### Gap between filled and empty levels and maximum atomic spin moment of bismuth-doped crystals

This table covers 6 bismuth-doped crystals. For each crystal it gives the gap between filled and empty levels and maximum atomic spin moment. The values come from calculations with PBEsol in GPAW. Structure relaxation was done separately, with PBE.

```
crystal  crystal structure                      defect  gap between filled and empty levels (eV)  max. spin moment of an atom (μB)
ZrHfO4               I-4m2  Bi-doped, cell of 30 atoms                                       0.2                             0.174
MgTe           zinc blende  Bi-doped, cell of 32 atoms                                       0.0                             0.195
MgF2                  Imma  Bi-doped, cell of 24 atoms                                       0.9                             0.323
HfGeO4              P6_3mc  Bi-doped, cell of 36 atoms                                       0.5                             0.156
SiGeO4              P2_1/c  Bi-doped, cell of 48 atoms                                       0.0                             0.212
Si2GeO6                 C2  Bi-doped, cell of 36 atoms                                       0.4                             0.141
```

Compare the gap between filled and empty levels with the maximum atomic spin moment. No clear pattern appears.